Table of formation energy, volume per atom and product of resistivity and mean free path for crystals of space group Cmmm

The table below lists the formation energy, volume per atom and product of resistivity and mean free path of 15 crystals of space group Cmmm, all calculated with PBE in VASP 6.6.1.

| crystal | formation energy (eV/atom) | volume per atom (Å³) | resistivity × mean free path (×10⁻¹⁶ Ω m²) |
|---|---|---|---|
| Mn2AlB2 | -0.48 | 9.1 | 19.5 |
| Cr2AlB2 | -0.47 | 9.5 | 12.7 |
| FeCoNi2 | -0.04 | 11.1 | 7.7 |
| CoNi2Cu | 0.06 | 11.1 | 6.7 |
| NiCu2Pt | -0.03 | 12.8 | 7.2 |
| CoCu2Pt | 0.06 | 12.9 | 7.6 |
| CoCu2Ag | 0.26 | 13.3 | 8.7 |
| CoNiPd2 | 0.05 | 13.3 | 6.6 |
| CoNiPt2 | -0.09 | 13.5 | 6.0 |
| Al3Rh2Ru | -0.98 | 13.5 | 15.4 |
| FeCoPd2 | 0.00 | 13.6 | 9.1 |
| FeCoPt2 | -0.17 | 13.8 | 8.0 |
| Al3PtRh2 | -1.03 | 13.9 | 13.0 |
| LiZn | -0.20 | 14.7 | 9.5 |
| TaMo3 | -0.07 | 16.4 | 8.7 |

- Mn2AlB2 has the largest product of resistivity and mean free path in the table, at 19.5 ×10⁻¹⁶ Ω m², and CoNiPt2 has the smallest product of resistivity and mean free path, at 6.0 ×10⁻¹⁶ Ω m².
- Crystals with a larger product of resistivity and mean free path tend to have a lower formation energy, though this is not a strict rule.
- Compare CoCu2Ag with CoNiPt2. Although CoCu2Ag has a larger product of resistivity and mean free path (8.7 ×10⁻¹⁶ Ω m² versus 6.0 ×10⁻¹⁶ Ω m²), its formation energy is higher (0.26 eV/atom versus -0.09 eV/atom).
- Along the series FeCoNi2 7.7 ×10⁻¹⁶ Ω m², FeCoPd2 9.1 ×10⁻¹⁶ Ω m², FeCoPt2 8.0 ×10⁻¹⁶ Ω m², only one element changes, moving down a group of the periodic table, but the product of resistivity and mean free path does not change in one direction throughout.
- Of the crystals in the table, 4 contain aluminium. Their mean product of resistivity and mean free path is 15.2 ×10⁻¹⁶ Ω m², while the others have a mean of 7.8 ×10⁻¹⁶ Ω m².